## Table of mean nearest-neighbour distance and refractive index for crystals that contain aluminium

Calculations with PBEsol in Quantum ESPRESSO gave the mean nearest-neighbour distance and refractive index shown here for 7 crystals that contain aluminium. The mean atomic mass is not a calculated result. It follows from the chemical formula.

| crystal | mean nearest-neighbour distance (Å) | long-wavelength refractive index | mean atomic mass (u) |
|---|---|---|---|
| Al3AsP2 (Imm2) | 2.38 | 2.96 | 36.3 |
| YScAlInN4 (Pmm2) | 2.18 | 2.91 | 41.5 |
| AlBN2 (Pmn2_1) | 1.64 | 2.20 | 16.5 |
| KAlF4 (P4/mbm) | 1.97 | 1.42 | 23.7 |
| Al3InN4 (Cm) | 1.92 | 2.29 | 31.5 |
| AlN (wurtzite) | 1.89 | 2.13 | 20.5 |
| Sc2Al3InN6 (P-3m1) | 2.12 | 2.79 | 30.8 |

- Of all entries, Al3AsP2 has the largest mean nearest-neighbour distance, 2.38 Å, and AlBN2 the smallest mean nearest-neighbour distance, 1.64 Å.
- A larger mean nearest-neighbour distance mostly goes with a higher mean atomic mass in this set.
- An exception is Al3AsP2: its mean nearest-neighbour distance is larger than that of YScAlInN4 (2.38 Å against 2.18 Å), but its mean atomic mass is lower (36.3 u against 41.5 u).